Work function and density of states near the Fermi level of sheets that contain selenium, calculated values

The following table holds 9 sheets that contain selenium together with their work function and density of states near the Fermi level, all calculated by me with r2SCAN+rVV10 in VASP. Before these calculations, I relaxed the crystal structures with PBE+D3(BJ).

```
crystal           form  work function (eV)  DOS within 0.2 eV of the Fermi level (states/eV per atom)
TaSe2     single layer                5.53                                                      0.768
NbMoSe4       2 layers                5.74                                                      0.591
VSnSeS3       2 layers                5.91                                                      0.429
CuSe          3 layers                5.14                                                      0.411
HfNbSe4       2 layers                5.15                                                      0.394
HfVSe4    single layer                5.68                                                      0.291
Zr3TaSe8      2 layers                5.17                                                      0.285
TiSe2         5 layers                5.50                                                      0.237
TiSn2Se6      2 layers                5.85                                                      0.150
```

Among these crystals, the work function of VSnSeS3 is largest, at 5.91 eV, while that of CuSe is smallest, at 5.14 eV. No clear tendency links the work function to the density of states near the Fermi level among these crystals.